Table of maximum gap near the Fermi level, maximum shift of a host atom and defect formation energy for point defects in crystals that contain nitrogen

None of the values in this table are measured. The maximum gap near the Fermi level, maximum shift of a host atom and defect formation energy of these 6 point defects in crystals that contain nitrogen come from PBE+D3(BJ) calculations carried out in the unnamed plane-wave code.

| crystal | crystal structure | defect | max. gap near the Fermi level (eV) | max. shift of a host atom (Å) | defect formation energy (eV) |
|---|---|---|---|---|---|
| HfNCl | R-3m | Li interstitial, +1.6% biaxial strain in the (0001) plane, cell of 25 atoms | 2.13 | 0.08 | -0.9 |
| Zr2TiSnN4Cl4 | Fmm2 | Ti-on-Zr antisite, cell of 36 atoms | 1.31 | 0.19 | 0.8 |
| BiSbN2F2 | C2/c | Bi-on-Sb antisite, cell of 24 atoms | 1.09 | 0.20 | 1.7 |
| Al2GaInN4 | P-42m | In-on-Al antisite, cell of 32 atoms | 1.67 | 0.22 | 3.2 |
| HfBrN | Pmmn | Br vacancy, cell of 23 atoms | 1.61 | 0.11 | 4.1 |
| AlB2PN2 | Cm | Al vacancy, cell of 35 atoms | 0.28 | 0.30 | 5.4 |

In most cases, going to a crystal with a higher defect formation energy also brings a larger maximum shift of a host atom. The tendency does not hold everywhere. Take the Br vacancy in HfBrN and the Bi-on-Sb antisite in BiSbN2F2: the Br vacancy in HfBrN has the higher defect formation energy, 4.1 eV against 1.7 eV, but its maximum shift of a host atom of 0.11 Å is smaller than the 0.20 Å of the Bi-on-Sb antisite in BiSbN2F2. The defect formation energy runs from -0.9 eV for the Li interstitial in HfNCl up to 5.4 eV for the Al vacancy in AlB2PN2.

All defects here are neutral. Their energies refer to atoms exchanged with the pure elements.